The table lists the elastic constant C11, lattice parameter a and shear modulus of 8 crystals of the WC type, calculated with PET-OMat-S in UPET. The mean atomic mass column reflects the formula of each crystal, not a computed value.

| crystal | C11 (GPa) | a (Å) | mean atomic mass (u) | shear modulus (GPa) |
|---|---|---|---|---|
| VN | 681 | 2.740 | 32.5 | 258.56 |
| TaN | 644 | 2.960 | 97.5 | 217.57 |
| WP | 362 | 3.239 | 107.4 | 145.45 |
| CoPt | 352 | 2.713 | 127.0 | 91.35 |
| MoP | 325 | 3.234 | 63.5 | 141.99 |
| CoRh | 301 | 2.654 | 80.9 | 107.60 |
| NiPd | 259 | 2.692 | 82.6 | 55.04 |
| CoAg | 206 | 2.709 | 83.4 | 43.21 |

In general, where the elastic constant C11 is higher, the shear modulus is higher too. One exception is CoPt compared with MoP. Its elastic constant C11 is higher (352 GPa against 325 GPa), while its shear modulus is lower (91.35 GPa against 141.99 GPa). VN tops the table in shear modulus with 258.56 GPa. CoAg sits at the bottom with 43.21 GPa.